# Young's modulus and elastic constant C33 of crystals of four elements, calculated values

Using HSE06 in the unnamed code, we calculated the Young's modulus and elastic constant C33 of 9 crystals of four elements, which the table below summarizes.

```
crystal      structure  Young's modulus (GPa)  C33 (GPa)
Zr3Al3Cu2Rh      P-62m                 175.65     183.60
ZnAl2SiAs4       I-42m                 113.80     116.81
ZnGa2SiAs4       I-42m                 117.13     116.46
SrTaNiAs2        I-4m2                  74.27     102.11
Sr2NiCuAs2       P-6m2                  93.63     100.77
SrTiNiAs2        I-4m2                  77.47      91.72
Zn2AlAuTe4       I-42m                  60.23      70.35
Mg2GaAgSe4       I-42m                  48.56      62.04
BaSr3Sb2O         I4mm                  64.48      56.89
```

The Young's modulus spans from 48.56 GPa for Mg2GaAgSe4 to 175.65 GPa for Zr3Al3Cu2Rh. Crystals with a higher elastic constant C33 tend to have a higher Young's modulus as well. Compared with ZnGa2SiAs4, ZnAl2SiAs4 has a higher elastic constant C33 (116.81 GPa against 116.46 GPa) but a lower Young's modulus (113.80 GPa against 117.13 GPa), contrary to the trend. The mean Young's modulus is 116.56 GPa among the 3 crystals that contain aluminium and 79.26 GPa among the rest.